Using VASP 6.6.1 with rSCAN, we computed the densities of states near the Fermi level for a set of 18 crystals that contain silicon, listed in the table that follows. Before these calculations, all structures had been relaxed with PBEsol. Mean atomic masses are included for reference. They come from the formulas, not from the calculations.

```
crystal            DOS within 0.2 eV of the Fermi level (states/eV per atom)  mean atomic mass (u)
PdPt3Si4 (Pm)                                                           0.22                 100.5
SiGe2Pb (P3m1)                                                          0.09                  95.1
HfPdRuSi2 (I-4m2)                                                       0.37                  88.4
Pd2SiGe (Pmc2_1)                                                        0.27                  78.4
HfSi2 (Fddd)                                                            0.28                  78.2
SiSn (I-4m2)                                                            0.37                  73.4
TiWSi2 (Pmc2_1)                                                         0.66                  72.0
TaNbV2Si4 (Pmmm)                                                        0.54                  61.0
Si2Ge2SnC (Imm2)                                                        0.21                  55.4
Ni2Si (P6_3/mmc)                                                        0.53                  48.5
SiGe2C (Pmm2)                                                           0.14                  46.3
Mo2Si2CN (Cmmm)                                                         0.52                  45.7
TiCoSi (P-62m)                                                          0.67                  45.0
NiSi (P2_13)                                                            0.31                  43.4
Co2RuSi6 (I4/mmm)                                                       0.38                  43.0
HfSi3N4 (P4/mmm)                                                        0.33                  39.8
Sc3Si2Cl (P-3m1)                                                        0.31                  37.7
Si2GeC (P-4m2)                                                          0.18                  35.2
```

The density of states near the Fermi level spans from 0.09 states/eV per atom for SiGe2Pb up to 0.67 states/eV per atom for TiCoSi. The density of states near the Fermi level does not follow the mean atomic mass in any obvious way here.